Results for crystals of space group Pm that contain nitrogen: minimum direct gaps

This table collects 11 crystals of space group Pm that contain nitrogen. Their minimum direct gaps were calculated with CP2K 2026.2 at the PBE level. The geometries going into these calculations come from a prior relaxation with PBEsol. No calculation was needed for the mean atomic mass, because it is set by the formula of each crystal.

```json
[
  {"crystal": "AlIn3N4", "minimum direct gap (eV)": 0.42, "mean atomic mass (u)": 53},
  {"crystal": "Hf3Si3N8", "minimum direct gap (eV)": 2.26, "mean atomic mass (u)": 52},
  {"crystal": "Rb2Se2SN2O3", "minimum direct gap (eV)": 1.20, "mean atomic mass (u)": 44},
  {"crystal": "InAlN2", "minimum direct gap (eV)": 1.81, "mean atomic mass (u)": 42},
  {"crystal": "Al3Ga3In2N8", "minimum direct gap (eV)": 1.15, "mean atomic mass (u)": 39},
  {"crystal": "SiGe5N8", "minimum direct gap (eV)": 2.56, "mean atomic mass (u)": 36},
  {"crystal": "Sc2GaN3", "minimum direct gap (eV)": 2.78, "mean atomic mass (u)": 34},
  {"crystal": "Zr3Si3N8", "minimum direct gap (eV)": 1.90, "mean atomic mass (u)": 34},
  {"crystal": "Sc2Al3Ga3N8", "minimum direct gap (eV)": 2.86, "mean atomic mass (u)": 31},
  {"crystal": "Al5Ga3N8", "minimum direct gap (eV)": 3.27, "mean atomic mass (u)": 29},
  {"crystal": "ScAl2GaN4", "minimum direct gap (eV)": 3.40, "mean atomic mass (u)": 28}
]
```

Crystals with a larger minimum direct gap tend to have a lower mean atomic mass, though not in every case. The trend does not hold for Hf3Si3N8 and Al3Ga3In2N8. Hf3Si3N8 has a larger minimum direct gap than Al3Ga3In2N8 (2.26 eV and 1.15 eV). Its mean atomic mass of 52 u is still higher than the 39 u of Al3Ga3In2N8. Of the crystals in the table, 3 contain indium. Their mean minimum direct gap is 1.13 eV, while the rest average 2.53 eV.